Crystals of space group P4/mmm compared by band gaps

Calculated values of band gaps for 17 crystals of space group P4/mmm are collected in the table. The calculations used HSEsol in VASP. All structures come from an earlier relaxation with r2SCAN, a different method. The mean atomic mass needs no calculation of the crystal, since the formula fixes it.

```
crystal	band gap (eV)	mean atomic mass (u)
K2NiCl4	3.358	39.81
NaScSn2O6	3.146	40.14
Sr2TiRuO6	0.000	42.02
CsLaTi2O6	2.955	46.35
K2PdCl4	3.079	46.63
NaLaSn2O6	3.247	49.53
Al2TeS	0.000	53.41
K2PtCl4	3.263	59.30
TiVPb2O6	0.000	60.92
Y3InP3N	0.000	61.06
HfTiPb2O6	2.767	73.68
SrHf2PbO6	4.548	74.78
TiRh	0.000	75.39
ZrHfPb2O6	3.422	78.01
Sn2TeS	0.000	99.27
Cd2TeSe	0.000	107.85
CsSnI2Br	0.809	117.06
```

Comparing the mean atomic mass with the band gap row by row gives no clear pattern. In the series K2NiCl4 3.358 eV, K2PdCl4 3.079 eV, K2PtCl4 3.263 eV, one element is replaced by the next one down its group each time, and the band gap does not change in one direction throughout.